The table holds 8 crystals of three elements. It lists their net spin moment per atom, shear modulus and mean nearest-neighbour distance. The unnamed code was used to compute these with r2SCAN. The mean atomic mass is a property of the formula. The calculations do not produce it.

| crystal | structure | net moment per atom (μB) | mean atomic mass (u) | shear modulus (GPa) | mean nearest-neighbour distance (Å) |
|---|---|---|---|---|---|
| TiVO4 | Pmn2_1 | 0.167 | 27.1 | 47.77 | 1.857 |
| Gd3GaO6 | R3 | 2.100 | 63.7 | 56.97 | 2.098 |
| RbMnF3 | cubic perovskite | 0.000 | 39.5 | 33.77 | 2.288 |
| Co2Ni4Pt3 | C2/m | 0.923 | 104.2 | 97.71 | 2.521 |
| MnCo2Sb | Heusler | 1.500 | 73.6 | 88.39 | 2.587 |
| Ti2Co3Ir3 | R-3m | 0.590 | 106.1 | 152.02 | 2.617 |
| MnRu5Sn6 | C2/m | 0.518 | 106.0 | 65.85 | 2.683 |
| TiAlAg2 | P4/mmm | 0.306 | 72.6 | 48.11 | 2.780 |

The shear modulus ranges from 33.77 GPa to 152.02 GPa. The low end is RbMnF3. The high end is Ti2Co3Ir3. Crystals with a higher mean atomic mass mostly have a higher shear modulus as well. This is a tendency, not a strict rule. RbMnF3 and TiVO4 go against this tendency. RbMnF3 has the higher mean atomic mass, 39.5 u against 27.1 u. Yet its shear modulus is lower, 33.77 GPa against 47.77 GPa. Among the crystals here, 3 contain cobalt. For these, the shear modulus averages 112.71 GPa. For all others it averages 50.49 GPa.